# Computed maximum atomic spin moment, distance to the site's neighbours and change in volume per atom in a set of point defects in crystals that contain platinum

Calculations with r2SCAN in the unnamed code gave the maximum atomic spin moment, distance to the site's neighbours and change in volume per atom of 11 point defects in crystals that contain platinum, which are collected in the table.

| crystal | crystal structure | defect | max. spin moment of an atom (μB) | mean distance to neighbours (Å) | change in volume (%) |
|---|---|---|---|---|---|
| PtRh | R-3m | 25% Ni | 1.14 | 2.707 | -3.36 |
| Cs2PtI6 | Fm-3m | 16.7% Te | 0.37 | 2.645 | -1.82 |
| MnPt8 | I4/mmm | Ni-doped, cell of 27 atoms | 4.11 | 2.746 | -0.86 |
| Ag3Pt | Cu3Au type | Co-doped, cell of 32 atoms | 2.05 | 2.844 | -0.28 |
| MnPt7 | Fm-3m | Fe-doped, cell of 32 atoms | 4.29 | 2.758 | -0.26 |
| MnNi4Pd2Pt | P4mm | Ir-doped, cell of 32 atoms | 3.83 | 2.617 | -0.19 |
| Ni3Pt | Cu3Au type | 25% Ag | 0.85 | 2.589 | 0.44 |
| CoPtO2 | R-3m | 14.3% Ni | 1.47 | 1.959 | 0.66 |
| CdPtF6 | R-3 | In-doped, cell of 32 atoms | 0.18 | 2.099 | 0.69 |
| MnPt3 | Cu3Au type | Sn-doped, cell of 32 atoms | 4.14 | 2.800 | 1.13 |
| AlPt | P2_13 | 12.5% Mn | 3.89 | 2.720 | 1.17 |

The data show that a larger distance to the site's neighbours is usually found alongside a larger maximum atomic spin moment. One departure from this concerns Ni-doped MnPt8 and Co-doped Ag3Pt. Although the maximum atomic spin moment of Ni-doped MnPt8 is larger, at 4.11 μB against 2.05 μB, its distance to the site's neighbours is smaller, at 2.746 Å against 2.844 Å.